The table lists the density and volume per atom of 12 crystals of space group Pm-3m, calculated with PBE in VASP. Do not count the mean atomic mass among the results. You can work it out from the formula.

```
crystal	density (g/cm³)	mean atomic mass (u)	volume per atom (Å³)
Fe3N2	6.3	39.1	10.4
YAl3N4	4.5	28.2	10.5
Ta3N4	12.5	85.6	11.3
Cu3O2	6.4	44.5	11.6
LuF4	6.6	50.2	12.6
Cr	6.8	52.0	12.8
Ta3PbO	15.4	153.2	16.5
Be7Te	1.7	23.8	23.5
Te4O	7.3	105.3	24.0
NaHf3NbBi3	10.1	159.8	26.3
Eu	6.0	152.0	42.4
Cs4Zn	2.1	119.4	94.0
```

For Cs4Zn the volume per atom is 94.0 Å³. No crystal in the table goes above that. For Fe3N2 it is 10.4 Å³, and none goes below. A rough rule holds in this set. A higher mean atomic mass tends to come with a larger volume per atom. Treat it as a tendency only. Not every pair follows the trend. For Ta3N4 the mean atomic mass is 85.6 u and the volume per atom is 11.3 Å³. For Be7Te they are 23.8 u and 23.5 Å³. So Ta3N4 has the higher mean atomic mass, but its volume per atom is smaller.